# Volume per atom and formation energy across crystals that contain strontium

The table lists the volume per atom and formation energy of 20 crystals that contain strontium, calculated with SevenNet-0 in SevenNet.

| crystal | structure | volume per atom (Å³) | formation energy (eV/atom) |
|---|---|---|---|
| SrReF6 | R-3m | 14.166 | -2.68 |
| SrSnO3 | R-3c | 13.784 | -2.26 |
| SrNi2As2 | I4/mmm | 18.005 | -0.68 |
| SrZrC4 | C2/m | 14.265 | -0.05 |
| SrNiPt | Imma | 18.791 | -0.41 |
| Ba2SrCaO8 | Immm | 15.596 | -1.85 |
| Ba2SrHf3O9 | Cmmm | 14.619 | -3.41 |
| SrMgHf2O6 | I-42m | 12.961 | -3.19 |
| SrGeTeS6 | P312 | 25.890 | -0.40 |
| SrCaNb2O6 | I-42m | 13.152 | -2.76 |
| SrHfAl2O6 | I-42m | 10.334 | -3.06 |
| Ba3SrZr2Hf2O12 | I4mm | 14.965 | -3.34 |
| BaSrHfTiO6 | Cm | 13.862 | -3.28 |
| Sr2HfNbO6 | P4/mmm | 13.966 | -3.07 |
| SrCaRe2Bi4 | P4mm | 27.288 | 0.03 |
| Sr2HfTiO6 | I4/m | 13.075 | -3.30 |
| Sr3Hf2SnO9 | P4/mmm | 14.111 | -3.01 |
| Sr4Ti3O10 | I4/mmm | 12.968 | -3.15 |
| CsSrH3 | cubic perovskite | 23.682 | -0.42 |
| SrH2 | fluorite | 16.680 | -0.61 |

- Of all entries, SrCaRe2Bi4 reaches the highest formation energy (0.03 eV/atom), while Ba2SrHf3O9 stays at the lowest (-3.41 eV/atom).
- Crystals with a higher formation energy mostly have a larger volume per atom as well.
- Compare SrCaNb2O6 with Ba3SrZr2Hf2O12: SrCaNb2O6 has the higher formation energy (-2.76 eV/atom versus -3.34 eV/atom) but the smaller volume per atom (13.152 Å³ versus 14.965 Å³).
- SrHfAl2O6 and Ba2SrHf3O9 form one more exception. SrHfAl2O6 has the higher formation energy, -3.06 eV/atom against -3.41 eV/atom, but the volume per atom of SrHfAl2O6, at 10.334 Å³, is smaller than the 14.619 Å³ we find for Ba2SrHf3O9.
- The 12 crystals that contain oxygen have a mean formation energy of -2.97 eV/atom, the others one of -0.65 eV/atom.